For 9 point defects in crystals that contain tantalum, the density of states near the Fermi level, maximum shift of a host atom and outward shift of the neighbours were computed at the rVV10 level with the unnamed code. The table gives the results.

```
crystal     crystal structure                                                     defect  DOS within 0.4 eV of the Fermi level (states/eV per atom)  max. shift of a host atom (Å)  mean outward shift of neighbours (Å)
TaWMo2S8                 Pmm2  Mo-on-S antisite (next to 2 Mo and 1 W), cell of 24 atoms                                                       0.31                          0.266                                -0.175
TaWSeS3                  P3m1                  S vacancy (site 2 of 6), cell of 35 atoms                                                       0.41                          0.077                                -0.013
Hf2TaSnS8                P3m1                  S vacancy (site 7 of 8), cell of 47 atoms                                                       0.32                          0.052                                 0.021
TaSn2Se4S2               P3m1          Se-on-S antisite (next to 3 Sn), cell of 36 atoms                                                       0.31                          0.054                                 0.023
TaPt3Se4S4               P3m1                 Pt vacancy (site 1 of 3), cell of 35 atoms                                                       0.48                          0.266                                 0.095
TaWMoS6                  P3m1                  S vacancy (site 1 of 6), cell of 35 atoms                                                       0.17                          0.347                                 0.153
TaWSe2S2                 P3m1                Se vacancy (next to 3 Ta), cell of 23 atoms                                                       0.22                          0.412                                 0.165
TaS2                      R3m                  S vacancy (site 2 of 4), cell of 23 atoms                                                       0.44                          0.493                                 0.187
Ta2W2TeS7                P3m1                  S vacancy (site 5 of 7), cell of 35 atoms                                                       0.34                          0.596                                 0.208
```

The maximum shift of a host atom and the outward shift of the neighbours tend to move together. Where the maximum shift of a host atom is larger, the outward shift of the neighbours is mostly larger too. An exception appears between the Mo-on-S antisite in TaWMo2S8 (maximum shift of a host atom 0.266 Å, outward shift of the neighbours -0.175 Å) and the Se-on-S antisite in TaSn2Se4S2 (maximum shift of a host atom 0.054 Å, outward shift of the neighbours 0.023 Å). The maximum shift of a host atom is larger for the Mo-on-S antisite in TaWMo2S8, but its outward shift of the neighbours is smaller. The outward shift of the neighbours is largest for the S vacancy in Ta2W2TeS7 at 0.208 Å and smallest for the Mo-on-S antisite in TaWMo2S8 at -0.175 Å.